The following table holds calculated values. It gives the mean nearest-neighbour distance and density for 7 crystals that contain germanium. The calculations used r2SCAN in the unnamed plane-wave code.

```
crystal	structure	mean nearest-neighbour distance (Å)	density (g/cm³)
Si3GeO8	P-4m2	1.61	2.218
Cu2GeS3	Cm	2.24	4.423
GeSeS	P4/mbm	2.45	4.848
Ge3N4	P31c	1.83	5.242
Ge7Sn	Pmm2	2.48	5.362
GeSb2Se4	I-4m2	2.82	5.741
Ta6Si2Ge	P-62m	2.63	13.604
```

Crystals with a larger mean nearest-neighbour distance mostly have a higher density as well. Compare Cu2GeS3 with Ge3N4. The mean nearest-neighbour distance is larger for Cu2GeS3 (2.24 Å against 1.83 Å). The density is lower for Cu2GeS3 (4.423 g/cm³ against 5.242 g/cm³). This runs against the tendency. The mean nearest-neighbour distance ranges from 1.61 Å for Si3GeO8 to 2.82 Å for GeSb2Se4.